# Calculated mean nearest-neighbour distance, electron affinity and minimum direct gap of films that contain selenium

The table lists mean nearest-neighbour distance, electron affinity and minimum direct gap for 6 films that contain selenium. All values were obtained from PBEsol calculations in VASP.

```
crystal,crystal structure,film,mean nearest-neighbour distance (Å),electron affinity (eV),minimum direct gap (eV)
Sn4PbTe4Se(100),I4/mmm,8.8 Å,2.94,4.139,0.3
Pb5Se3S2(100),I4/mmm,4.3 Å,2.77,3.261,1.7
Cd2SnTeSe2(11-20),P-3m1,4.2 Å,2.65,4.041,1.4
In2SeS(100),Pmn2_1,6.0 Å,2.50,4.742,0.8
Cd2SeS(11-20),R3m,4.2 Å,2.48,3.848,2.0
Zn4CdTe2Se3(11-20),R3m,8.3 Å,2.48,3.811,1.6
```

Electron affinities range from 3.261 eV for Pb5Se3S2(100) to 4.742 eV for In2SeS(100). In general, electron affinity falls as minimum direct gap rises in this set. For In2SeS(100) and Sn4PbTe4Se(100), the trend is reversed: 0.8 eV against 0.3 eV in minimum direct gap, but 4.742 eV against 4.139 eV in electron affinity, so the electron affinity of In2SeS(100) is larger.